Table of bulk modulus, density and Debye temperature for crystals of four elements

Calculated values of bulk modulus, density and Debye temperature are tabulated for 9 crystals of four elements. The method is SevenNet-l3i5 and the program SevenNet.

```
crystal     structure  bulk modulus (GPa)  density (g/cm³)  elastic Debye temperature (K)
Y2Sc3GaN6        P3m1               181.3              5.2                         623.74
TaGeSnC          P3m1                94.5              8.2                         195.42
Na2TaNbO6          C2                67.5              4.9                         310.49
MgZnTeSe         Pmm2                43.7              4.3                         220.52
Zr2HfNb2N5       I4mm               266.8              8.8                         500.60
SiGePb2O8        Pmmm               150.7              7.6                         454.83
Zn4CdGeO6          Cm               100.0              5.5                         285.25
Zn2Si2GeO8       C2/m                76.6              4.3                         457.62
Al2CdGeO6          R3               188.0              5.6                         613.30
```

The Debye temperature and the bulk modulus tend to rise together. The tendency does not hold for Y2Sc3GaN6 and Zr2HfNb2N5. Although Y2Sc3GaN6 has the higher Debye temperature of the two (623.74 K, 500.60 K), its bulk modulus of 181.3 GPa is lower than the 266.8 GPa of Zr2HfNb2N5. The highest Debye temperature belongs to Y2Sc3GaN6 (623.74 K) and the lowest to TaGeSnC (195.42 K).